Below are PET-OMAD-S values of shear modulus, longitudinal speed of sound and heat capacity at 300 K for 7 crystals that contain barium, obtained with UPET.

| crystal | shear modulus (GPa) | longitudinal speed of sound (km/s) | isobaric heat capacity at 300 K (J/(K·mol of atoms)) |
|---|---|---|---|
| Ba2Si (Pnma) | 13.5 | 2.99 | 25 |
| BaCd2As2 (P-3m1) | 26.0 | 3.58 | 25 |
| BaLiAs (P6_3/mmc) | 25.9 | 3.94 | 24 |
| Ba2WMoO8 (I-4) | 24.5 | 4.02 | 20 |
| BaZn2Si2 (I4/mmm) | 45.0 | 4.82 | 24 |
| BaSr3Li4P4 (C2/m) | 32.3 | 5.02 | 23 |
| Ba2HfO4 (I4/mmm) | 59.8 | 5.09 | 22 |

A higher heat capacity at 300 K tends to go with a lower longitudinal speed of sound. Counter to this, the longitudinal speed of sound of BaSr3Li4P4 (5.02 km/s) is higher than that of Ba2WMoO8 (4.02 km/s), although BaSr3Li4P4 has the higher heat capacity at 300 K (23 J/(K·mol of atoms) against 20 J/(K·mol of atoms)).